The following table gives the calculated lattice parameter a and bulk modulus of 9 crystals of space group Pm-3m that contain fluorine. The calculations were carried out with PBE in Quantum ESPRESSO 7.5. The column of mean atomic masses is derived from the formulae and does not depend on the calculations.

```
crystal  mean atomic mass (u)  a (Å)  bulk modulus (GPa)
CdPb3F8                 73.83   5.86                  73
Cd3PbF8                 58.03   5.61                  86
BaSr3F8                 46.01   5.97                  61
Sr3CdF8                 43.94   5.77                  71
Na4Br3F                 43.83   5.83                  22
K4IF3                   42.54   6.19                  17
CsK3F4                  40.77   5.64                  26
CsNa3F4                 34.73   5.33                  31
CsLi3F4                 28.72   5.16                  34
```

The bulk modulus and the mean atomic mass are broadly related in the same sense, a higher bulk modulus usually going with a higher mean atomic mass. Comparison of CsLi3F4 with Na4Br3F shows a departure from this pattern. The bulk modulus of CsLi3F4 is higher (34 GPa compared with 22 GPa), whereas its mean atomic mass is lower (28.72 u compared with 43.83 u).

Another deviation is observed for CsNa3F4 and K4IF3. Of the two, the higher bulk modulus belongs to CsNa3F4, at 31 GPa against 17 GPa, whereas the mean atomic mass of CsNa3F4 is lower, at 34.73 u against 42.54 u. When the 3 crystals that contain cadmium are taken separately, their bulk moduli average 77 GPa. The other crystals average 32 GPa.